# Calculated formation energy, density and volume per atom of crystals of space group C2/m

Below are 6 crystals of space group C2/m. Their formation energy, density and volume per atom come from PBE calculations run in SIESTA.

| crystal | formation energy (eV/atom) | density (g/cm³) | volume per atom (Å³) |
|---|---|---|---|
| In2Ni3Bi2 | 0.058 | 9.6 | 20.342 |
| Mg6SbAsP2 | -0.391 | 2.8 | 24.266 |
| InAuS2 | -0.206 | 7.5 | 20.928 |
| Sb4PClO4 | -0.815 | 5.6 | 18.167 |
| InAg7O4 | -0.161 | 6.7 | 19.418 |
| Mg4ZnPd | -0.295 | 4.0 | 18.593 |

The formation energy ranges from -0.815 eV/atom for Sb4PClO4 up to 0.058 eV/atom for In2Ni3Bi2. The formation energy and the density tend to go together. A higher formation energy usually comes with a higher density.

Mg6SbAsP2 and Sb4PClO4 go the other way. Although the formation energy of Mg6SbAsP2 is higher (-0.391 eV/atom versus -0.815 eV/atom), its density of 2.8 g/cm³ is lower than the 5.6 g/cm³ found for Sb4PClO4. The mean formation energy is -0.103 eV/atom for the 3 crystals that contain indium and -0.500 eV/atom for those that do not.